The table below holds 17 crystals that contain ruthenium. Its columns give the density and volume per atom. The values come from calculations with PBEsol in VASP 6.6.1. The mean atomic mass follows from the formula, not from the calculations.

| crystal | density (g/cm³) | mean atomic mass (u) | volume per atom (Å³) |
|---|---|---|---|
| Ru3Mo (P6_3/mmc) | 12.080 | 100 | 13.72 |
| Cu8Ru (I4/mmm) | 9.647 | 68 | 11.66 |
| TiRu2 (I4_1/amd) | 9.853 | 83 | 14.04 |
| RuSbTe (P2_1/c) | 8.923 | 117 | 21.74 |
| Ru2SiP (Pmc2_1) | 8.272 | 65 | 13.11 |
| CoRu (P-6m2) | 11.032 | 80 | 12.04 |
| Co2Ni2RuSi10 (R3m) | 5.222 | 41 | 13.08 |
| CaRu4Sb12 (Im-3) | 7.934 | 112 | 23.46 |
| CuRu3 (R-3m) | 11.652 | 92 | 13.07 |
| RuN (zinc blende) | 8.387 | 58 | 11.39 |
| Ru4N3 (I4/mmm) | 10.176 | 64 | 10.40 |
| CuAgRu2 (P2/m) | 11.308 | 93 | 13.71 |
| Fe3Ru (Imm2) | 10.330 | 67 | 10.79 |
| MnRu3 (R-3m) | 11.047 | 90 | 13.46 |
| Al6CoCu4Ru (P2/m) | 5.891 | 48 | 13.53 |
| Ir3Ru4 (P3m1) | 17.043 | 140 | 13.65 |
| FeRuSiP (Pm) | 7.366 | 54 | 12.17 |

A higher density usually means a higher mean atomic mass in this table. The link is a tendency, not an exact one. Fe3Ru and CaRu4Sb12 do not fit the tendency. Fe3Ru has a higher density (10.330 g/cm³, against 7.934 g/cm³ for CaRu4Sb12). Its mean atomic mass is lower all the same (67 u, against 112 u).

The less dense crystal here is CaRu4Sb12. This holds although its atoms are heavier. Its volume per atom is 23.46 Å³. For Fe3Ru, the volume per atom is only 10.79 Å³. The extra room more than cancels the extra mass. The mean density is 6.953 g/cm³ for the 3 crystals that contain silicon. It is 10.379 g/cm³ for the others.